Formation energy and volume per atom across crystals of space group Cmcm

For 16 crystals of space group Cmcm, the table gives formation energy and volume per atom. Everything in it was computed with r2SCAN+D3(BJ)-ATM in the unnamed code. The mean atomic mass isn't a calculated result. It follows directly from the formula. One caveat: these calculations say nothing about whether every crystal here can be made, and some are purely hypothetical.

| crystal | formation energy (eV/atom) | volume per atom (Å³) | mean atomic mass (u) |
|---|---|---|---|
| CaSO4 | -2.4477 | 12.6 | 22.69 |
| VPO4 | -2.5609 | 10.7 | 24.32 |
| MgTi2O5 | -3.3060 | 11.3 | 25.00 |
| AsPO4 | -1.6854 | 12.0 | 28.32 |
| NbPO4 | -2.4162 | 10.9 | 31.31 |
| MgZr2O5 | -3.5269 | 13.4 | 35.84 |
| YSc2N3 | -2.1123 | 12.4 | 36.81 |
| NbCl5 | -1.0801 | 25.9 | 45.03 |
| CaPdS2O | -1.1077 | 17.2 | 45.32 |
| NaY2CuS4 | -1.9568 | 21.3 | 49.07 |
| KY2CuS4 | -2.0164 | 22.4 | 51.09 |
| SrPdS2O | -1.2003 | 18.4 | 54.83 |
| BaZnSO | -2.1104 | 19.3 | 62.69 |
| Zr3AlN | -1.1248 | 17.3 | 62.93 |
| BaPdS2O | -1.2555 | 20.0 | 64.77 |
| Hf3AlN | -1.0742 | 16.5 | 115.29 |

NbCl5 has the largest volume per atom in the table (25.9 Å³), and VPO4 has the smallest volume per atom (10.7 Å³). Broadly, the crystals with a larger volume per atom are the ones with a higher mean atomic mass, though there are exceptions.

NbCl5 doesn't fit that tendency. Its volume per atom is larger than that of Hf3AlN (25.9 Å³ against 16.5 Å³), yet its mean atomic mass is lower (45.03 u against 115.29 u). For the 3 crystals that contain phosphorus, the mean volume per atom is 11.2 Å³. For all the others it is 17.5 Å³.